This table holds the density and volume per atom for 11 crystals that contain antimony. None of it is measured: the numbers were computed with LDA, using CP2K. The mean atomic mass column is taken from the formula, not from any of the runs.

| crystal | mean atomic mass (u) | density (g/cm³) | volume per atom (Å³) |
|---|---|---|---|
| Ni3Sb (P6_3/mmc) | 74.46 | 10.1 | 12.203 |
| In4Bi3Sb (P-43m) | 151.00 | 7.0 | 35.848 |
| In3SbTe3Se3 (Pm) | 108.59 | 6.7 | 27.089 |
| In2BiSb (P-4m2) | 140.09 | 6.6 | 35.135 |
| Sb4Te3Se3 (P2/m) | 110.68 | 6.4 | 28.514 |
| Ga4InSbN4 (R3m) | 57.15 | 6.4 | 14.879 |
| Zn3Sb2 (Pn-3m) | 87.93 | 6.2 | 23.721 |
| Ga2In2SbAs3 (Amm2) | 89.45 | 5.6 | 26.292 |
| GaB3Sb2AsP (Pm) | 56.45 | 5.6 | 16.753 |
| In2SbP (R3m) | 95.59 | 5.4 | 29.177 |
| KZnSb (P6_3mc) | 75.41 | 3.8 | 32.873 |

Crystals with a larger volume per atom tend to have a higher mean atomic mass as well, though this is a tendency and not a strict rule. An exception to watch for is KZnSb. Its volume per atom of 32.873 Å³ is above the 27.089 Å³ of In3SbTe3Se3, and still its mean atomic mass (75.41 u) is lower than that of In3SbTe3Se3 (108.59 u). The largest volume per atom belongs to In4Bi3Sb, with 35.848 Å³, and the smallest volume per atom to Ni3Sb, with 12.203 Å³.